Using PBEsol in GPAW 26.7.0, we calculate the surface energy and mean nearest-neighbour distance for each of 7 films that contain germanium. The table shows the values.

| crystal | crystal structure | film | surface energy (J/m²) | mean nearest-neighbour distance (Å) |
|---|---|---|---|---|
| TiSiGe(001) | C2/c | 10.8 Å | 1.903 | 2.551 |
| CoGe(001) | P2_13 | 9.2 Å | 1.601 | 2.342 |
| YAuGe(11-20) | P6_3mc | 4.4 Å | 1.390 | 2.743 |
| GeO2(110) | rutile | 6.3 Å | 0.885 | 1.834 |
| SrGe2(11-20) | CdI2 type | 8.2 Å | 0.708 | 2.760 |
| Ge2SnTe3(010) | Cm | 4.2 Å | 0.265 | 2.773 |
| GeSnTe2(110) | P4/mmm | 12.2 Å | 0.193 | 2.838 |

GeSnTe2(110) has the largest mean nearest-neighbour distance in the table, 2.838 Å, and GeO2(110) has the smallest mean nearest-neighbour distance, 1.834 Å. Crystals with a larger mean nearest-neighbour distance mostly have a lower surface energy. The tendency does not hold for TiSiGe(001) and GeO2(110). Although TiSiGe(001) has the larger mean nearest-neighbour distance of the two, 2.551 Å against 1.834 Å, its surface energy of 1.903 J/m² is higher than the 0.885 J/m² of GeO2(110). The mean nearest-neighbour distance of YAuGe(11-20) is 2.743 Å and that of Ge2SnTe3(010) is 2.773 Å, almost the same, yet the surface energy differs clearly, 1.390 J/m² against 0.265 J/m².